### Computed effective hole mass, minimum direct gap and effective electron mass across crystals of two elements

This table summarizes effective hole mass, minimum direct gap and effective electron mass of 8 crystals of two elements, as computed at the PBEsol level with Elk. Prior to these calculations, the geometries were relaxed using r2SCAN.

| crystal | hole mass (mₑ) | minimum direct gap (eV) | electron mass (mₑ) |
|---|---|---|---|
| PbS (rock salt) | 0.124 | 0.33 | 0.14 |
| SnC (zinc blende) | 0.165 | 0.72 | 0.07 |
| CsF (rock salt) | 1.903 | 5.66 | 0.41 |
| GeC (zinc blende) | 0.337 | 3.36 | 0.32 |
| CaS (rock salt) | 0.486 | 3.06 | 0.41 |
| BaS (rock salt) | 0.575 | 2.22 | 0.44 |
| GeC (P6_3mc) | 0.448 | 3.10 | 0.35 |
| CsI (CsCl type) | 0.971 | 3.72 | 0.28 |

The data show a tendency for minimum direct gap to be larger where effective hole mass is larger. This does not hold for BaS and GeC (zinc blende): BaS has the larger effective hole mass (0.575 mₑ against 0.337 mₑ), but its minimum direct gap is smaller (2.22 eV against 3.36 eV). With 5.66 eV, the minimum direct gap of CsF is the largest in the set. At the other end, PbS has 0.33 eV.